Crystals that contain zinc: band gap and mean nearest-neighbour distance

Below are the calculated band gap and mean nearest-neighbour distance of 9 crystals that contain zinc. The calculations used PBEsol as implemented in VASP 6.6.1.

```
crystal             band gap (eV)  mean nearest-neighbour distance (Å)
MgZnS2 (I-42d)               2.69                               2.3575
ZnCd5Se6 (P-3m1)             0.00                               2.7759
ZnCuAgSnTe4 (Aem2)           0.00                               2.5988
V2Zn5Al (C222)               0.00                               2.6539
ZnHg2PbTe4 (Amm2)            0.00                               2.7700
ZnIn2GeO6 (P-6m2)            0.00                               1.9622
Zn2AgBiO4 (Pmc2_1)           0.00                               2.0507
ZnAl6In3 (P1)                0.00                               2.7461
MgZnCd3Te5 (Cm)              1.01                               2.7311
```

The largest mean nearest-neighbour distance in the table belongs to ZnCd5Se6 (2.7759 Å), the smallest to ZnIn2GeO6 (1.9622 Å). No clear connection between band gap and mean nearest-neighbour distance can be seen among these crystals. Whether every crystal considered here can be made is not something these calculations can establish, and some exist only on paper.